# Crystals of three elements: mean nearest-neighbour distances

This entry covers 19 crystals of three elements. Their mean nearest-neighbour distances come from PBEsol calculations run in VASP. Unlike the other columns, the mean atomic mass is not computed but simply read off from the formula.

```
crystal              mean nearest-neighbour distance (Å)  mean atomic mass (u)
LaSbTe (P4/nmm)                                     3.17                129.42
Cu3Te2Se (P-6m2)                                    2.47                 87.47
Li8S3O (Pm-3m)                                      2.25                 13.97
GeSn3Se4 (P4/mmm)                                   2.87                 93.08
Ti3Al3C5 (P6_3/mmc)                                 2.05                 25.87
KAsF4 (Pmn2_1)                                      2.12                 31.67
SiSnSe4 (P2_1/c)                                    2.51                 77.11
ZrCdH3 (Cmcm)                                       1.95                 41.33
Mg3WS6 (Fm-3m)                                      2.53                 44.91
Mg3ZnO4 (P-43m)                                     1.97                 25.29
K2PdCl4 (I4/mmm)                                    2.62                 46.63
CuPS2 (R3m)                                         2.19                 39.66
NbWSi4 (Amm2)                                       2.61                 64.85
Zr6Ga2Co (P-62m)                                    2.73                 82.86
Sn4Te3Se (R3m)                                      2.98                117.08
LaZn3Pb2 (P6/mmm)                                   2.99                124.91
Ca4Cl5F3 (Pm)                                       2.49                 32.88
NbSn2B (R3m)                                        2.49                 85.28
CaCu2P2 (I4/mmm)                                    2.47                 45.82
```

In general, where the mean nearest-neighbour distance is larger, the mean atomic mass is higher too, with some exceptions. Li8S3O and ZrCdH3 go against this: Li8S3O has a mean nearest-neighbour distance of 2.25 Å and ZrCdH3 one of 1.95 Å, but the mean atomic mass is 13.97 u for Li8S3O and 41.33 u for ZrCdH3, so that of Li8S3O is lower. The mean nearest-neighbour distance ranges from 1.95 Å for ZrCdH3 up to 3.17 Å for LaSbTe.